Films with (110) faces and their calculated work function, density of states near the Fermi level and surface energy

The entries in the table are the work function, density of states near the Fermi level and surface energy of 10 films with (110) faces, computed with LDA in CP2K 2026.2.

| crystal | crystal structure | film | work function (eV) | DOS within 0.2 eV of the Fermi level (states/eV per atom) | surface energy (J/m²) |
|---|---|---|---|---|---|
| LaB6(110) | Pm-3m | 5.8 Å | 5.2 | 0.433 | 3.2 |
| AlNi(110) | CsCl type | 4.0 Å | 4.8 | 0.659 | 2.0 |
| Si2Sn(110) | I4_1/amd | 7.0 Å | 4.5 | 0.395 | 1.1 |
| V2CN(110) | P4/mmm | 6.2 Å | 4.4 | 0.831 | 1.7 |
| ZrAlC2(110) | P4/mmm | 11.4 Å | 4.4 | 0.601 | 1.4 |
| TiAg(110) | P4/nmm | 6.1 Å | 4.3 | 1.216 | 2.0 |
| MgIn(110) | P4/mmm | 9.3 Å | 4.2 | 0.437 | 0.7 |
| YMg(110) | CsCl type | 8.1 Å | 3.8 | 1.137 | 1.1 |
| YAl(110) | CsCl type | 12.6 Å | 3.8 | 0.513 | 1.4 |
| LaC2(110) | I4/mmm | 8.4 Å | 2.9 | 0.279 | 0.8 |

Crystals with a higher surface energy tend to have a larger work function as well, although the trend is not without exceptions. TiAg(110) and Si2Sn(110) show that the rule can fail. The surface energy is higher for TiAg(110) (2.0 J/m²) than for Si2Sn(110) (1.1 J/m²), whereas the work function is smaller for TiAg(110) (4.3 eV) than for Si2Sn(110) (4.5 eV). Of the crystals listed, LaB6(110) has the largest work function, 5.2 eV, and LaC2(110) the smallest, 2.9 eV.